## Computed mean nearest-neighbour distance, density and band gap for crystals that contain boron

Table 1 lists the mean nearest-neighbour distance, density and band gap of 9 crystals that contain boron. I calculated all values with r2SCAN+D3(BJ)-ATM in the unnamed code.

```
crystal	mean nearest-neighbour distance (Å)	density (g/cm³)	band gap (eV)
AlBPN (P-6m2)	1.8187	2.303	0.560
AlB5AsN5 (Cm)	1.5296	2.508	0.000
In3B5N8 (P3m1)	1.7990	4.634	0.000
B2AsN (P-4m2)	1.7774	4.844	0.157
Sc3Al3GaIn4BN12 (P3)	1.9127	5.112	1.701
B6Sb5P (P31m)	2.1265	5.858	0.938
BSb (zinc blende)	2.2650	6.153	0.849
In5BN6 (P31m)	1.9080	6.927	0.445
MoB (Cmcm)	2.0776	8.661	0.000
```

As a rule, though not without exception, a crystal with a higher density also has a larger mean nearest-neighbour distance here. I find a departure from this tendency in B2AsN and AlBPN. The density is 4.844 g/cm³ for B2AsN and 2.303 g/cm³ for AlBPN, so it is higher for B2AsN, yet the mean nearest-neighbour distance of B2AsN, 1.7774 Å, is smaller than the 1.8187 Å of AlBPN. At 2.2650 Å, the mean nearest-neighbour distance of BSb is the largest in the table. The smallest mean nearest-neighbour distance, 1.5296 Å, belongs to AlB5AsN5.

The present results do not establish that every crystal considered here can be synthesized. Some of them are known only from calculations.